## Films with (110) faces: electron affinity and band gap

We calculated the electron affinity and band gap of 7 films with (110) faces with PBEsol, using Quantum ESPRESSO 7.5. The results are shown in the table below. These calculations did not relax the structures themselves. The structures had already been relaxed with r2SCAN.

```
crystal     crystal structure    film  electron affinity (eV)  band gap (eV)
AlAs(110)         zinc blende  12.2 Å                   4.362            1.0
AlSb(110)         zinc blende  11.0 Å                   4.336            0.5
BeS(110)          zinc blende  10.3 Å                   3.678            2.8
NaNO2(110)               Imm2  15.2 Å                   3.329            2.3
SrC2(110)              I4/mmm  14.6 Å                   3.070            1.6
SiO2(110)              C222_1   4.4 Å                   2.753            5.6
NaH(110)            rock salt  10.2 Å                   1.295            2.8
```

The band gap spans a range from 0.5 eV for AlSb(110) up to 5.6 eV for SiO2(110). These are the smallest and largest values in the table. In this table, a larger band gap mostly comes with a smaller electron affinity. We should read this as a tendency, since not every pair of crystals follows it. We can see an exception when we compare BeS(110) with SrC2(110). BeS(110) has the larger band gap (2.8 eV against 1.6 eV), and yet its electron affinity of 3.678 eV is larger than the 3.070 eV of SrC2(110).